Calculated formation energy, Poisson's ratio and density of states near the Fermi level of crystals that contain copper

For 12 crystals that contain copper, the formation energy, Poisson's ratio and density of states near the Fermi level were calculated with PBEsol, using VASP 6.6.1. The values are collected below.

```
crystal	formation energy (eV/atom)	Poisson's ratio	DOS within 0.2 eV of the Fermi level (states/eV per atom)
Al6CuW (P4/mmm)	0.0010	0.3913	0.636
NiCu2Ag (P4mm)	0.1075	0.3705	0.531
InCu2Sn (P-6m2)	-0.0248	0.3420	0.334
TaCu (P4/mmm)	0.1244	0.3561	0.845
Al2Cu (I4/mcm)	-0.1762	0.3238	0.340
Al3Cu (Cu3Au type)	-0.0398	0.3258	0.352
LuTlCu2 (Heusler)	-0.1960	0.3248	0.302
NiCuSb2 (P-3m1)	-0.1809	0.3214	0.385
Li2CuPb (F-43m)	-0.2202	0.2648	0.259
NiCu2 (Immm)	0.0180	0.3313	0.564
AlCuRu2 (Pmm2)	-0.0515	0.3437	0.928
Cu5Ag (P4/mmm)	0.0513	0.3559	0.295
```

Of the crystals in the table, Al6CuW has the highest Poisson's ratio, 0.3913, and Li2CuPb the lowest, 0.2648. The Poisson's ratio and the formation energy tend to go together. A higher Poisson's ratio usually comes with a higher formation energy. This does not hold for Al6CuW against TaCu. With 0.3913 its Poisson's ratio is higher than the 0.3561 of TaCu, but its formation energy is lower: 0.0010 eV/atom compared with 0.1244 eV/atom. With a Poisson's ratio of 0.3258 for Al3Cu and 0.3248 for LuTlCu2, the two are close in Poisson's ratio. Their formation energies, -0.0398 eV/atom and -0.1960 eV/atom, are not.